Table: ionisation energy and energy above the bulk of sheets that contain selenium

This entry records the ionisation energy and energy above the bulk of 16 sheets that contain selenium. The values came from r2SCAN+D3(BJ) calculations run in VASP 6.6.1.

```
crystal,form,ionisation energy (eV),energy above the bulk (J/m²)
AlSe,3 layers,5.13,0.24
In4Se3S,2 layers,5.99,0.25
Ga2TeSe,2 layers,5.61,0.27
Ga2Se5,2 layers,5.53,0.30
GeSn3Se8,2 layers,6.15,0.31
Zr3Se2S4,single layer,6.47,0.33
ZrSeS,single layer,6.20,0.33
Sb4Te3Se3,single layer,5.24,0.33
Zr2Se3S,single layer,6.07,0.34
Hf3SeS5,2 layers,6.53,0.34
ZrTi2Sn2Se10,2 layers,5.88,0.35
HfTeSe,2 layers,4.92,0.35
HfTiSe2S2,2 layers,5.87,0.38
HfTiSe4,2 layers,5.58,0.39
Mo5Te2Se8,single layer,5.39,0.42
WSe2,4 layers,5.04,0.48
```

The energy above the bulk ranged from 0.24 J/m² for AlSe up to 0.48 J/m² for WSe2. Across these crystals, the energy above the bulk showed no clear dependence on the ionisation energy.